Distance to the site's neighbours, change in volume per atom and maximum gap near the Fermi level across point defects in crystals that contain indium

The table below lists distance to the site's neighbours, change in volume per atom and maximum gap near the Fermi level for 15 point defects in crystals that contain indium. All values were calculated with r2SCAN in VASP.

| crystal | crystal structure | defect | mean distance to neighbours (Å) | change in volume (%) | max. gap near the Fermi level (eV) |
|---|---|---|---|---|---|
| YSc2InN4 | P2/m | 25% O | 2.3624 | -0.66 | 1.44 |
| AlInAsP | Pmn2_1 | 12.5% Sn | 2.6430 | 0.86 | 1.41 |
| ScIn3N4 | Pm | 6.25% C | 2.1984 | 0.68 | 0.33 |
| Y3InN4 | R-3m | Sn-doped, cell of 32 atoms | 2.3395 | -1.06 | 0.81 |
| InCl | Cmcm | Te-doped, cell of 24 atoms | 3.0669 | -2.01 | 0.86 |
| AlInSbP | R3m | 25% Be | 2.4056 | -3.41 | 0.58 |
| ScIn5N6 | R3 | S-doped, cell of 24 atoms | 2.5446 | 4.91 | 0.78 |
| In3AgP2Te2 | P-4m2 | 25% Ge | 2.6025 | 1.07 | 0.40 |
| LiInS2 | I-42d | 25% Sb | 2.8105 | 9.80 | 0.87 |
| GaInN2 | P3m1 | O-doped, cell of 36 atoms | 2.1575 | 0.91 | 0.29 |
| In2S3 | R-3c | Ga-doped, cell of 30 atoms | 2.5127 | -1.58 | 0.95 |
| AlIn3Sb2P2 | Cm | Ga-doped, cell of 32 atoms | 2.5329 | 0.10 | 0.26 |
| Al3GaIn2Sb6 | Cm | 5.56% Te | 2.8620 | 1.06 | 0.71 |
| Al2In3As4P | R3m | Se-doped, cell of 30 atoms | 2.6021 | 0.68 | 0.57 |
| Sc4InN5 | R-3m | S-doped, cell of 30 atoms | 2.5044 | 3.50 | 0.88 |

I see no clear relation between distance to the site's neighbours and change in volume per atom in this table.